**Calculated lattice parameter b and lattice parameter a of crystals of space group P2_12_12_1**

The table below holds 6 crystals of space group P2_12_12_1. Its columns give the lattice parameter b and lattice parameter a. The values come from calculations with PET-OMat-S+D3(BJ) in UPET. Mean atomic mass needs no calculation of the crystal. The formula fixes it.

| crystal | mean atomic mass (u) | b (Å) | a (Å) |
|---|---|---|---|
| LuAgSe2 | 110.2 | 6.664 | 4.09 |
| LaAgSe2 | 101.2 | 6.680 | 4.51 |
| YAgSe2 | 88.7 | 6.672 | 4.18 |
| ScAgSe2 | 77.7 | 6.611 | 3.93 |
| KSi2BO6 | 20.2 | 9.989 | 4.72 |
| PHF2 | 17.5 | 6.284 | 4.22 |

Of all crystals in the table, KSi2BO6 has the largest lattice parameter b, at 9.989 Å. The smallest lattice parameter b belongs to PHF2, at 6.284 Å. Crystals with a larger lattice parameter b mostly have a larger lattice parameter a as well. This is a tendency, not a strict rule. Compare LuAgSe2 with PHF2. The lattice parameter b of LuAgSe2 is larger, 6.664 Å against 6.284 Å. But the lattice parameter a of LuAgSe2 is smaller, 4.09 Å against 4.22 Å. In ScAgSe2 6.611 Å, YAgSe2 6.672 Å, LaAgSe2 6.680 Å, one element moves down its group. At each step the lattice parameter b increases.